Here we look at 11 single layers. For each one, the table gives the mean nearest-neighbour distance, band gap and work function as calculated with AM05 using SIESTA.

| crystal | mean nearest-neighbour distance (Å) | band gap (eV) | work function (eV) |
|---|---|---|---|
| FeClO | 2.0434 | 0.0 | 6.13 |
| NbS2 | 2.4686 | 0.0 | 6.08 |
| NbWS4 | 2.4171 | 0.0 | 5.96 |
| NbSeS | 2.5108 | 0.0 | 5.72 |
| NbSe2 | 2.6083 | 0.0 | 5.63 |
| HfMo2S6 | 2.4376 | 0.0 | 5.39 |
| NbTe2 | 2.8070 | 0.0 | 5.03 |
| TiCrCl6 | 2.3704 | 0.0 | 5.01 |
| CoTe2 | 2.5417 | 0.0 | 4.71 |
| Zr2HfPtTe8 | 2.8110 | 0.0 | 4.61 |
| C | 1.4381 | 0.0 | 4.32 |

Among these crystals, Zr2HfPtTe8 has the largest mean nearest-neighbour distance (2.8110 Å). The smallest value, 1.4381 Å, is found for C. Next, look at mean nearest-neighbour distance against work function. Here the values do not follow any clear pattern.